Calculated ionisation energy and electron affinity of films that contain silver

In the table below, 11 films that contain silver are listed together with their ionisation energy and electron affinity, which were calculated with r2SCAN using the unnamed plane-wave code. The geometries were taken from an earlier relaxation with PBEsol.

| crystal | crystal structure | film | ionisation energy (eV) | electron affinity (eV) |
|---|---|---|---|---|
| CsAg3S2(100) | C2/m | 14.6 Å | 4.04 | 3.24 |
| In2AgAuO4(11-20) | P-6m2 | 8.2 Å | 4.53 | 4.45 |
| InAgSe2(100) | P4/nmm | 7.9 Å | 4.85 | 4.66 |
| Ag2Te(010) | P2_1/c | 6.6 Å | 4.99 | 4.31 |
| AlGaAg2As2I2(100) | C2 | 15.3 Å | 5.02 | 4.20 |
| LiTa2AgTe6(010) | C2/m | 7.3 Å | 5.04 | 4.87 |
| In2Ag3BiO6(010) | C2/m | 15.3 Å | 5.12 | 3.33 |
| Ag2O(111) | Pn-3m | 8.2 Å | 5.14 | 4.36 |
| In2CuAgS4(100) | I-4 | 5.6 Å | 5.23 | 4.17 |
| Na2Ag3Cl5(010) | C2/m | 5.9 Å | 5.56 | 2.98 |
| AlAgS2(11-20) | P3m1 | 5.2 Å | 5.63 | 4.34 |

Of the crystals listed, LiTa2AgTe6(010) has the largest electron affinity, at 4.87 eV, and Na2Ag3Cl5(010) the smallest, at 2.98 eV. The values of the ionisation energy and of the electron affinity show no evident relation to each other in this table. In2Ag3BiO6(010) and Ag2O(111) have nearly the same ionisation energy (5.12 eV and 5.14 eV), but clearly different values of the electron affinity (3.33 eV and 4.36 eV).